### Calculated density of states near the Fermi level and degree of spin polarisation near the Fermi level for crystals of space group P4/mmm

Here are density of states near the Fermi level and degree of spin polarisation near the Fermi level for 14 crystals of space group P4/mmm. None of these are measured. They were calculated with PBE in GPAW. The structures used here come from an earlier relaxation with PBEsol. Note on the mass column: it is taken from the formula, not from the calculations.

| crystal | DOS within 0.2 eV of the Fermi level (states/eV per atom) | degree of spin polarisation (%) | mean atomic mass (u) |
|---|---|---|---|
| Cu2PtRh | 1.534 | 12 | 106.3 |
| MnFe5Co2Ni2 | 1.188 | 45 | 56.9 |
| TiTaCo2 | 1.156 | 22 | 86.7 |
| Fe2Co5Ni | 1.089 | 61 | 58.1 |
| InCo6BiN2 | 0.723 | 58 | 70.5 |
| FePd | 0.624 | 58 | 81.1 |
| ScFe2BiO6 | 0.576 | 73 | 46.2 |
| GaFe2Co3 | 0.545 | 38 | 59.7 |
| GaFe6Sn | 0.506 | 64 | 65.4 |
| Ga3Co2Ir | 0.389 | 30 | 86.5 |
| Ba2CoHgO4 | 0.367 | 50 | 74.8 |
| La2TiGaO6 | 0.335 | 47 | 49.1 |
| La2AlFeO6 | 0.257 | 58 | 45.7 |
| TiAl2BiO6 | 0.223 | 100 | 40.7 |

The highest degree of spin polarisation near the Fermi level in the table belongs to TiAl2BiO6. The lowest belongs to Cu2PtRh. Mean atomic mass and degree of spin polarisation near the Fermi level tend to move in opposite directions. Where the mean atomic mass is higher, the degree of spin polarisation near the Fermi level is usually lower. Compare InCo6BiN2 with MnFe5Co2Ni2. InCo6BiN2 has the higher mean atomic mass: 70.5 u against 56.9 u. Its degree of spin polarisation near the Fermi level is higher, though: 58 % against 45 %. For the 3 crystals that contain bismuth, the mean degree of spin polarisation near the Fermi level comes to 77 %. For all other crystals, it comes to 44 %.